Calculations with r2SCAN in the unnamed code supply the volume per atom, lattice parameter b, lattice parameter c and product of resistivity and mean free path of 7 crystals of space group Cmmm that contain nitrogen, and the table collects the results.

```
crystal  volume per atom (Å³)  b (Å)  c (Å)  resistivity × mean free path (×10⁻¹⁶ Ω m²)
ZrHf2N                   17.6   9.08   3.20                                      18.123
Hf2NbN                   16.4   8.97   3.09                                      15.805
Hf2TiN                   16.4   9.16   3.13                                      15.127
Hf2TaN                   16.2   8.90   3.07                                      16.051
HfTi2N                   14.8   8.46   3.05                                      17.867
HfW2N                    14.6   8.21   3.09                                      10.467
HfMo2N                   14.5   8.28   3.12                                       8.858
```

Crystals with a larger product of resistivity and mean free path tend to have a larger volume per atom as well, although this is a tendency rather than a strict rule. A counterexample is provided by HfTi2N, whose product of resistivity and mean free path of 17.867 ×10⁻¹⁶ Ω m² is larger than the 15.127 ×10⁻¹⁶ Ω m² of Hf2TiN, while its volume per atom (14.8 Å³) is nevertheless smaller than the 16.4 Å³ of Hf2TiN. ZrHf2N stands out with a product of resistivity and mean free path of 18.123 ×10⁻¹⁶ Ω m², the largest in the table, while the product of resistivity and mean free path of HfMo2N, at 8.858 ×10⁻¹⁶ Ω m², is the smallest.